## Mean nearest-neighbour distances calculated for crystals that contain barium

The values in the table were obtained from PBEsol calculations in the unnamed plane-wave code and cover the mean nearest-neighbour distances of 19 crystals that contain barium. Unlike the other columns, the mean atomic mass did not come from the calculations. It followed directly from the formula.

```
crystal                    mean atomic mass (u)  mean nearest-neighbour distance (Å)
BaScBO3F2 (P-62c)                         34.89                                 1.80
BaNi4O8 (R-3m)                            38.47                                 1.95
BaSrTi2O6 (Pmma)                          41.67                                 2.12
BaCuF4 (Cmc2_1)                           46.14                                 2.09
Ba2CrNiO6 (P4/mmm)                        48.13                                 2.02
BaTi2PbO6 (Pmm2)                          53.63                                 2.04
BaTiS3 (cubic perovskite)                 56.28                                 2.58
Ba2ZrO4 (I4/mmm)                          61.41                                 2.24
Ba2MoO4 (I4/mmm)                          62.09                                 2.20
Ba4ScTa2SbO12 (P4/mmm)                    63.50                                 2.18
Ba2CoCu2SeSO2 (Cmmm)                      67.08                                 2.31
Ba3ZnN2O (P4/mmm)                         74.48                                 2.27
BaMgGe (P4/nmm)                           78.09                                 3.03
Ba10Al10InSn (Pmm2)                       85.30                                 3.15
Ba2MgInSiGe (Cm)                          85.75                                 2.94
Ba3MgO (Pm-3m)                            90.46                                 2.98
BaSr (CsCl type)                         112.48                                 4.15
BaSrTe2 (R-3m)                           120.04                                 3.36
BaPb2 (CdI2 type)                        183.91                                 3.22
```

Of the crystals in the table, BaSr had the largest mean nearest-neighbour distance, at 4.15 Å, and BaScBO3F2 the smallest mean nearest-neighbour distance, at 1.80 Å. The mean atomic mass and the mean nearest-neighbour distance mostly rose together: crystals with a higher mean atomic mass generally showed a larger mean nearest-neighbour distance. Ba4ScTa2SbO12 did not follow this tendency. Its mean atomic mass was higher than that of BaTiS3 (63.50 u against 56.28 u), yet its mean nearest-neighbour distance was smaller, at 2.18 Å against 2.58 Å.